Formation energy, minimum direct gap and effective hole mass for crystals that contain scandium

Listed below are 10 crystals that contain scandium. For each, the formation energy, minimum direct gap and effective hole mass were calculated with r2SCAN, using VASP.

<table>
<tr><th>crystal</th><th>formation energy (eV/atom)</th><th>minimum direct gap (eV)</th><th>hole mass (mₑ)</th></tr>
<tr><td>Y6ScAlN8 (P2/m)</td><td>-1.857</td><td>0.63</td><td>0.40</td></tr>
<tr><td>ScAlN2 (P4/mmm)</td><td>-1.650</td><td>1.14</td><td>0.32</td></tr>
<tr><td>ScNbPb2O6 (Amm2)</td><td>-2.561</td><td>3.17</td><td>0.62</td></tr>
<tr><td>YSc2GaN4 (R-3m)</td><td>-1.587</td><td>1.84</td><td>0.63</td></tr>
<tr><td>Sc2GeS4 (I-4m2)</td><td>-1.534</td><td>1.37</td><td>0.19</td></tr>
<tr><td>ScAg2BiS4 (P2/m)</td><td>-0.840</td><td>1.64</td><td>0.24</td></tr>
<tr><td>YSc2GaN4 (I4/mmm)</td><td>-1.546</td><td>0.91</td><td>0.42</td></tr>
<tr><td>Sc2TaBiO8 (I-4)</td><td>-2.783</td><td>2.14</td><td>1.97</td></tr>
<tr><td>ScGaO3 (C2/m)</td><td>-2.909</td><td>4.63</td><td>2.07</td></tr>
<tr><td>LuSc2AlO6 (P-6m2)</td><td>-3.573</td><td>4.11</td><td>1.23</td></tr>
</table>

Crystals with a larger effective hole mass mostly have a lower formation energy. This is a tendency, and exceptions occur. YSc2GaN4 (R-3m) and Y6ScAlN8 form an exception. The effective hole mass of YSc2GaN4 (R-3m) is 0.63 mₑ, against 0.40 mₑ for Y6ScAlN8. The formation energy of YSc2GaN4 (R-3m) is -1.587 eV/atom, which is higher than the -1.857 eV/atom of Y6ScAlN8. YSc2GaN4 (I4/mmm) and ScAlN2 form one more exception. With 0.42 mₑ, YSc2GaN4 (I4/mmm) has a larger effective hole mass than ScAlN2 with 0.32 mₑ. Even so, YSc2GaN4 (I4/mmm) has a higher formation energy, at -1.546 eV/atom against -1.650 eV/atom.

Whether all of these crystals can be produced is not settled by these calculations. Some are known only as computed structures.